The following table reports calculated maximum gap near the Fermi level and defect formation energy for 10 point defects in crystals that contain tin, obtained with PBE+D3(BJ) in GPAW 26.7.0.

```
crystal,crystal structure,defect,max. gap near the Fermi level (eV),defect formation energy (eV)
ZrHfSnS6,P3m1,"Sn interstitial, cell of 37 atoms",0.313,0.9
HfSn2Se6,C2/m,"Se vacancy (next to 1 Hf and 2 Sn), cell of 26 atoms",0.245,1.6
Sn4Se3S5,P3m1,"S vacancy (site 1 of 5), cell of 35 atoms",0.613,1.6
ZrSnS4,P2/m,"S vacancy (next to 1 Sn and 2 Zr), cell of 23 atoms",0.223,1.7
Sn3SeS5,P3m1,"S vacancy (site 5 of 5), cell of 35 atoms",0.515,1.9
ZrSnSeS3,P3m1,"S vacancy (site 1 of 3), cell of 23 atoms",0.495,1.9
Sn2SeS3,P3m1,"S-on-Sn antisite (site 2 of 4), cell of 36 atoms",0.772,2.2
SnS2,CdI2 type,"S interstitial, cell of 28 atoms",0.534,2.4
Sn4SeS7,Pm,"Sn vacancy (site 3 of 4), cell of 23 atoms",0.842,3.5
ZrSnSe2S2,P3m1,"Zr vacancy, cell of 23 atoms",0.973,6.5
```

- Values of the defect formation energy span the interval between 0.9 eV, found for the Sn interstitial in ZrHfSnS6, and 6.5 eV, found for the Zr vacancy in ZrSnSe2S2.
- For the majority of entries, a crystal whose defect formation energy is higher than that of another also has a larger maximum gap near the Fermi level.
- For the S vacancy in ZrSnSeS3 and the S vacancy in Sn4Se3S5 the trend is reversed: the S vacancy in ZrSnSeS3 has the higher defect formation energy of the two (1.9 eV against 1.6 eV), while its maximum gap near the Fermi level is smaller (0.495 eV against 0.613 eV).

All defects considered are neutral, with energies given for atoms exchanged with the pure elements.